## Calculated values of electron affinity, band gap and ionisation energy for sheets that contain chlorine

The table lists the electron affinity, band gap and ionisation energy of 7 sheets that contain chlorine, which we calculate with r2SCAN+D3(BJ) in GPAW. We relax the crystal structures with PBE+D3(BJ) before these calculations.

```
crystal                           form  electron affinity (eV)  band gap (eV)  ionisation energy (eV)
CaCl2    parallel, Cl over a deeper Cl                     2.3           6.10                    8.43
MgZnCl4                       2 layers                     3.1           5.19                    8.28
ZnCl2                         5 layers                     3.5           4.51                    8.03
ZnCdCl4                       3 layers                     3.7           4.49                    8.18
CaCdCl4                       2 layers                     3.8           4.61                    8.42
Al2PCl                        2 layers                     5.4           0.95                    6.30
CuCl2                         3 layers                     6.4           0.71                    7.13
```

The band gap ranges from 0.71 eV for CuCl2 to 6.10 eV for CaCl2. The band gap tends to fall as the electron affinity rises: where the electron affinity is larger, the band gap is mostly smaller. The tendency does not hold for CaCdCl4 and ZnCl2. Although CaCdCl4 has the larger electron affinity of the two, 3.8 eV against 3.5 eV, its band gap of 4.61 eV is larger than the 4.51 eV of ZnCl2.